Table 1 gives calculated values of distance to the site's neighbours and change in volume per atom for 11 point defects in crystals that contain phosphorus. The calculations used PBEsol and were run in ABINIT.

| crystal | crystal structure | defect | mean distance to neighbours (Å) | change in volume (%) |
|---|---|---|---|---|
| In2AsP | P-4m2 | 25% Pb | 2.70 | 6.197 |
| AlGaPN | P3m1 | Pb-doped, +2% biaxial strain in the (0001) plane, cell of 36 atoms | 2.30 | 1.623 |
| Ga3AsP2 | P3m1 | S-doped, cell of 24 atoms | 2.46 | 1.365 |
| GaIn3SbP3 | Pmm2 | 16.7% Sn | 2.72 | 0.686 |
| Ga3PN2 | P6_3mc | 25% C | 1.99 | 0.604 |
| Ca2SnP2Cl2 | Pm | 25% Si | 2.50 | 0.557 |
| GaBP2 | P3m1 | Se-doped, +0.5% biaxial strain in the (0001) plane, cell of 36 atoms | 2.37 | 0.134 |
| K4HgP2 | R-3m | Ba-doped, cell of 28 atoms | 3.65 | -0.204 |
| Ga6As5P | P3m1 | 20% Si | 2.44 | -0.639 |
| Ga2InBP4 | Pmm2 | 25% Zn | 2.30 | -1.090 |
| Ti2PBr | P-6m2 | 25% S | 2.56 | -2.537 |

Ba-doped K4HgP2 shows the largest distance to the site's neighbours in the table, with 3.65 Å. Ga3PN2 with 25% C lies at the other end, with 1.99 Å. Knowing the distance to the site's neighbours of a crystal in this table says little about its change in volume per atom.

In2AsP with 25% Pb and GaIn3SbP3 with 16.7% Sn have nearly the same distance to the site's neighbours, 2.70 Å and 2.72 Å. Their changes in volume per atom differ clearly, at 6.197 % and 0.686 %. The 7 crystals that contain gallium have a mean distance to the site's neighbours of 2.37 Å. The remaining crystals average 2.85 Å.